The values in this table are volume per atom and minimum direct gap for 8 crystals of space group R-3m, calculated in VASP 6.6.1 at the PBE level.

\begin{tabular}{lrr}
\hline
crystal & volume per atom (Å³) & minimum direct gap (eV) \\
\hline
GaN & 12.35 & 1.2 \\
Hf2Sn3O10 & 11.19 & 1.7 \\
NaSbF4 & 14.86 & 3.7 \\
NaLuO2 & 13.57 & 3.6 \\
SrCdF4 & 15.27 & 4.4 \\
LiLuO2 & 11.86 & 4.3 \\
CsLuS2 & 28.30 & 2.8 \\
Si3Sn & 23.98 & 0.2 \\
\hline
\end{tabular}

The volume per atom does not say much about the minimum direct gap here. The two do not follow any clear pattern.